### Crystals of the NiAs type: mean nearest-neighbour distance and lattice parameter c

Calculated quantities: mean nearest-neighbour distance and lattice parameter c. Set: 7 crystals of the NiAs type. Method: r2SCAN+D3(BJ). Program: GPAW.

| crystal | mean nearest-neighbour distance (Å) | c (Å) |
|---|---|---|
| BN | 1.7471 | 3.990 |
| GaN | 2.1254 | 5.041 |
| BeTe | 2.6652 | 5.987 |
| MgSe | 2.7222 | 6.378 |
| GaS | 2.6082 | 6.422 |
| CdSe | 2.8354 | 6.618 |
| GaTe | 2.9173 | 7.036 |

Mean nearest-neighbour distance ranges from 1.7471 Å for BN to 2.9173 Å for GaTe. Crystals with a larger mean nearest-neighbour distance mostly have a larger lattice parameter c as well. Compare BeTe (mean nearest-neighbour distance 2.6652 Å, lattice parameter c 5.987 Å) with GaS (mean nearest-neighbour distance 2.6082 Å, lattice parameter c 6.422 Å). Here the crystal with the larger mean nearest-neighbour distance has the smaller lattice parameter c.